Crystals that contain aluminium compared by elastic constant C12, maximum zone-centre phonon frequency without LO shift, Poisson's ratio and shear modulus

We calculated the elastic constant C12, maximum zone-centre phonon frequency without LO shift, Poisson's ratio and shear modulus of 7 crystals that contain aluminium with SevenNet-l3i5, running the calculations in SevenNet 0.13.0. The table gathers the results.

| crystal | structure | C12 (GPa) | max. phonon at Γ, no LO shift (cm⁻¹) | Poisson's ratio | shear modulus (GPa) |
|---|---|---|---|---|---|
| BaHfAl2O6 | P4/mmm | 167 | 954 | 0.26 | 108 |
| ScAlO3 | R32 | 154 | 670 | 0.29 | 96 |
| LuSc2AlO6 | R3 | 151 | 646 | 0.30 | 80 |
| AlGaCu2O4 | P-3m1 | 80 | 760 | 0.33 | 64 |
| Al2Cu2Pt | R3m | 130 | 423 | 0.35 | 48 |
| AlGaS3 | R-3 | 78 | 377 | 0.36 | 27 |
| TiAl5CoMo | P4/mmm | 159 | 373 | 0.42 | 23 |

In this table, shear modulus and Poisson's ratio put the crystals in exactly opposite order. For Poisson's ratio, the table runs from 0.26 for BaHfAl2O6 up to 0.42 for TiAl5CoMo. If we take only the crystals that contain oxygen, there are 4 of them, and their mean Poisson's ratio is 0.29. The remaining ones come to 0.38.